# Films with (11-20) faces: electron affinity, band gap and ionisation energy

For 10 films with (11-20) faces, the electron affinity, band gap and ionisation energy below were calculated with PBE0@PBE in GPAW. The structures had been relaxed beforehand with a different method, PBE.

```
crystal           crystal structure    film  electron affinity (eV)  band gap (eV)  ionisation energy (eV)
NaBiF4(11-20)                  R-3m   6.2 Å                   2.031          5.983                     8.0
MgZnO2(11-20)                  P3m1   4.9 Å                   2.887          4.643                     7.5
CdHgS2(11-20)                   R3m   6.3 Å                   3.948          2.813                     6.8
Cd2TeSe(11-20)                 P3m1   6.8 Å                   3.443          3.046                     6.5
Tl3ICl2(11-20)                P-6m2   4.6 Å                   1.988          4.344                     6.3
AlIn2AsP2(11-20)               P3m1   8.3 Å                   3.389          2.691                     6.1
AlGa2As2P(11-20)               P3m1   8.0 Å                   3.496          2.495                     6.0
AlInAs2(11-20)                  R3m   6.3 Å                   4.196          1.663                     5.9
Al2SbP(11-20)                   R3m  12.4 Å                   3.729          1.831                     5.6
Pb2SeS(11-20)                  R-3m  10.8 Å                   3.934          1.243                     5.2
```

The largest band gap belongs to NaBiF4(11-20), at 5.983 eV, and the smallest band gap to Pb2SeS(11-20), at 1.243 eV. As a tendency, the band gap is larger where the ionisation energy is higher. CdHgS2(11-20) and Tl3ICl2(11-20) go against it. Although the ionisation energy of CdHgS2(11-20) (6.8 eV) is higher than that of Tl3ICl2(11-20) (6.3 eV), its band gap (2.813 eV) is smaller than the 4.344 eV of Tl3ICl2(11-20). Split the table: 4 crystals contain aluminium, with a mean band gap of 2.170 eV. The others average 3.679 eV.